The 7 films that contain barium considered here were each calculated with LDA, using GPAW 26.7.0, and their minimum direct gap, electron affinity and ionisation energy are collected in the table. Prior to these calculations, all structures were relaxed with r2SCAN.

<table>
<tr><th>crystal</th><th>crystal structure</th><th>film</th><th>minimum direct gap (eV)</th><th>electron affinity (eV)</th><th>ionisation energy (eV)</th></tr>
<tr><td>BaWO4(001)</td><td>I4_1/a</td><td>12.5 Å</td><td>4.305</td><td>2.8</td><td>7.118</td></tr>
<tr><td>BaAg2SnS4(010)</td><td>I222</td><td>10.7 Å</td><td>1.137</td><td>4.5</td><td>5.614</td></tr>
<tr><td>BaTeO3(001)</td><td>P2_1/m</td><td>6.8 Å</td><td>3.784</td><td>1.7</td><td>5.367</td></tr>
<tr><td>BaCdAsF(100)</td><td>P4/nmm</td><td>8.8 Å</td><td>0.813</td><td>2.9</td><td>3.707</td></tr>
<tr><td>BaO(001)</td><td>rock salt</td><td>13.7 Å</td><td>2.060</td><td>1.5</td><td>3.466</td></tr>
<tr><td>Ba2TlPCl2(11-20)</td><td>P-6m2</td><td>8.9 Å</td><td>0.413</td><td>2.7</td><td>3.146</td></tr>
<tr><td>BaSrO2(11-20)</td><td>P-6m2</td><td>9.1 Å</td><td>1.024</td><td>1.4</td><td>2.460</td></tr>
</table>

- The minimum direct gap ranges from 0.413 eV for Ba2TlPCl2(11-20) to 4.305 eV for BaWO4(001).
- A positive relation between minimum direct gap and ionisation energy is apparent. Crystals whose minimum direct gap is larger generally have a higher ionisation energy, though not in every case.
- One departure from the trend concerns BaTeO3(001) and BaAg2SnS4(010). With 3.784 eV against 1.137 eV, BaTeO3(001) has the larger minimum direct gap, but its ionisation energy (5.367 eV) is lower than that of BaAg2SnS4(010) (5.614 eV).